## Point defects in crystals that contain nickel: distance to the site's neighbours and change in volume per atom

The table gives calculated values of the distance to the site's neighbours and change in volume per atom for 11 point defects in crystals that contain nickel. The calculations were done in UPET with PET-OMat-S.

| crystal | crystal structure | defect | mean distance to neighbours (Å) | change in volume (%) |
|---|---|---|---|---|
| NiPd | R-3m | 6.25% In | 2.694 | 1.0 |
| Co8Ni3Ir3 | P3m1 | 12.5% Fe | 2.552 | 0.5 |
| Ni | hcp | 2.78% Pt | 2.536 | 1.5 |
| Mn3Ni8Pt | P4/mmm | 12.5% Co | 2.524 | 0.1 |
| MnAlNi2 | Heusler | 12.5% Cr | 2.502 | 0.0 |
| NiMoSi | half-Heusler | As-doped, cell of 24 atoms | 2.490 | 0.9 |
| Ni3Si | Cu3Au type | 8.33% Co | 2.468 | −0.1 |
| MnNiP | P-62m | 11.1% Pt | 2.375 | 3.2 |
| FeNiB2 | Pmn2_1 | 25% Mn | 2.132 | 0.6 |
| TiNiO3 | R-3 | Nb-doped, cell of 40 atoms | 2.029 | 1.1 |
| Ni2SiO4 | spinel | 12.5% Ga | 1.886 | 1.2 |

Comparing the change in volume per atom with the distance to the site's neighbours does not show a clear pattern in this table. The change in volume per atom ranges from −0.1 % for Ni3Si with 8.33% Co up to 3.2 % for MnNiP with 11.1% Pt.